For 12 point defects in crystals that contain rhodium, the change in volume per atom, distance to the site's neighbours and density of states near the Fermi level listed here come from calculations with r2SCAN, carried out in VASP.

| crystal | crystal structure | defect | change in volume (%) | mean distance to neighbours (Å) | DOS within 0.4 eV of the Fermi level (states/eV per atom) |
|---|---|---|---|---|---|
| Pt2Rh | CdI2 type | 25% Pd, +1.5% biaxial strain in the (0001) plane | 0.35 | 2.780 | 1.549 |
| Zr2Rh | I4/mcm | Fe-doped, cell of 24 atoms | −0.27 | 2.750 | 1.125 |
| BaRh2 | cubic Laves | La-doped, cell of 24 atoms | −0.70 | 3.217 | 0.970 |
| TiRh2W | P4/mmm | 12.5% Mo | −0.15 | 2.760 | 0.812 |
| CaRh2 | cubic Laves | Ta-doped, cell of 24 atoms | −1.62 | 3.055 | 0.783 |
| TaCo2Rh | P4/mmm | 12.5% Ni | −0.87 | 2.581 | 0.771 |
| Al4RhRu3 | Im-3m | Pt-doped, cell of 32 atoms | 0.27 | 2.616 | 0.605 |
| LaRh3B | Pm-3m | 12.5% Al | 2.71 | 2.316 | 0.588 |
| ScRh3B | Pm-3m | 12.5% C | −0.22 | 2.022 | 0.484 |
| Al2Cu2Rh | R3m | 25% Si | −0.72 | 2.604 | 0.430 |
| CuRh2Se4 | spinel | Ti-doped, cell of 28 atoms | 0.17 | 2.559 | 0.392 |
| Al2CoRh | P4/mmm | 25% Pd | 1.07 | 2.738 | 0.279 |

Of all the crystals listed, Pt2Rh with 25% Pd has the highest density of states near the Fermi level, namely 1.549 states/eV per atom, and Al2CoRh with 25% Pd the lowest, namely 0.279 states/eV per atom. Broadly speaking, a larger distance to the site's neighbours goes hand in hand with a higher density of states near the Fermi level in this table. The comparison between Al2CoRh with 25% Pd and LaRh3B with 12.5% Al breaks the pattern. The distance to the site's neighbours is 2.738 Å for Al2CoRh with 25% Pd and 2.316 Å for LaRh3B with 12.5% Al, but the density of states near the Fermi level of Al2CoRh with 25% Pd, 0.279 states/eV per atom, is lower than the 0.588 states/eV per atom found for LaRh3B with 12.5% Al. The same kind of departure appears for Ta-doped CaRh2 and Fe-doped Zr2Rh. Here Ta-doped CaRh2 is the crystal with the larger distance to the site's neighbours, at 3.055 Å rather than 2.750 Å, but its density of states near the Fermi level, 0.783 states/eV per atom, is lower than the 1.125 states/eV per atom of Fe-doped Zr2Rh. A near tie in distance to the site's neighbours (2.750 Å for Fe-doped Zr2Rh, 2.738 Å for Al2CoRh with 25% Pd) does not carry over to the density of states near the Fermi level, which is 1.125 states/eV per atom for Fe-doped Zr2Rh and 0.279 states/eV per atom for Al2CoRh with 25% Pd.